**Crystals of three elements: maximum zone-centre phonon frequency without LO shift and band gap**

The maximum zone-centre phonon frequency without LO shift and band gap given here for 9 crystals of three elements are results of PBEsol calculations carried out with Quantum ESPRESSO.

| crystal | structure | max. phonon at Γ, no LO shift (cm⁻¹) | band gap (eV) |
|---|---|---|---|
| Fe2PdRu | P4/mmm | 241.4 | 0.000 |
| BaAuAs | P-6m2 | 154.1 | 0.000 |
| ZrInAu2 | Heusler | 136.1 | 0.000 |
| Zn2PI | P3m1 | 353.3 | 0.736 |
| NbCu3Te4 | P-43m | 261.3 | 0.852 |
| Ca2AsI | R-3m | 231.2 | 1.366 |
| Zn3SeS2 | P6_3mc | 337.1 | 1.563 |
| GaAsO3 | R3m | 743.8 | 2.625 |
| MgSO4 | Cmcm | 1251.3 | 5.703 |

A tendency is seen for the maximum zone-centre phonon frequency without LO shift to be higher in crystals whose band gap is larger. This does not hold for Ca2AsI and Zn2PI. The band gap of Ca2AsI is larger, 1.366 eV against 0.736 eV, while its maximum zone-centre phonon frequency without LO shift is lower, 231.2 cm⁻¹ against 353.3 cm⁻¹.